PET-OMAD-S calculations in UPET 0.3.1 gave the surface energy and mean nearest-neighbour distance listed here for 18 films with (100) faces.

| crystal | crystal structure | film | surface energy (J/m²) | mean nearest-neighbour distance (Å) |
|---|---|---|---|---|
| Sn(100) | I4/mmm | 9.9 Å | 0.505 | 3.1639 |
| LaSbTe(100) | P4/nmm | 11.1 Å | 0.678 | 3.1216 |
| BaIF(100) | P4/nmm | 9.2 Å | 0.321 | 2.8649 |
| ScAg2(100) | I4/mmm | 5.4 Å | 1.611 | 2.8360 |
| AuPd(100) | P4/nmm | 4.3 Å | 1.649 | 2.7031 |
| NbPd3(100) | I4/mmm | 7.8 Å | 2.199 | 2.6644 |
| Cu2AgSn(100) | Pmn2_1 | 6.7 Å | 0.909 | 2.6555 |
| NaBiS2(100) | Fdd2 | 6.1 Å | 0.687 | 2.6363 |
| Zn4CdTe5(100) | I-4m2 | 8.9 Å | 0.295 | 2.6113 |
| Al4CuRh(100) | I422 | 12.1 Å | 1.675 | 2.4964 |
| Al4CuRu(100) | I422 | 11.9 Å | 1.822 | 2.4890 |
| HfPtSi2(100) | Pmn2_1 | 4.1 Å | 1.378 | 2.4862 |
| Ga2InAs3(100) | I-4m2 | 4.2 Å | 0.513 | 2.4482 |
| AlGa2SbAs2(100) | Imm2 | 4.2 Å | 0.551 | 2.4477 |
| CaNi2P2(100) | I4/mmm | 3.9 Å | 1.230 | 2.2781 |
| WMoN2(100) | Imm2 | 7.2 Å | 2.017 | 2.0996 |
| ZrO2(100) | Pca2_1 | 5.3 Å | 1.252 | 2.0027 |
| CoPdO2(100) | R-3m | 4.8 Å | 1.296 | 1.8681 |

No clear relation between mean nearest-neighbour distance and surface energy was found in this table.